The table lists the effective hole mass and band gap of 7 crystals that contain phosphorus, calculated with r2SCAN in VASP 6.6.1. The crystal structures had been relaxed beforehand with rev-vdW-DF2. The mean atomic mass column follows directly from each formula and was not calculated.

| crystal | structure | hole mass (mₑ) | mean atomic mass (u) | band gap (eV) |
|---|---|---|---|---|
| AlB5P2N4 | P3m1 | 0.5 | 17 | 0.896 |
| NaPO3 | R3m | 2.2 | 20 | 3.362 |
| AgPO3 | R3m | 3.0 | 37 | 1.683 |
| InPO3 | R3m | 1.0 | 39 | 1.368 |
| Ga2PCl | P-6m2 | 1.0 | 51 | 1.111 |
| In2PCl | P-6m2 | 1.3 | 74 | 0.884 |
| Cd2PI | P3m1 | 0.2 | 96 | 0.427 |

The largest effective hole mass belongs to AgPO3 and the smallest effective hole mass to Cd2PI. Where the effective hole mass is larger, the band gap is mostly larger too. For In2PCl and InPO3 the order is different: In2PCl has the larger effective hole mass (1.3 mₑ versus 1.0 mₑ), while its band gap (0.884 eV) is smaller than that of InPO3 (1.368 eV).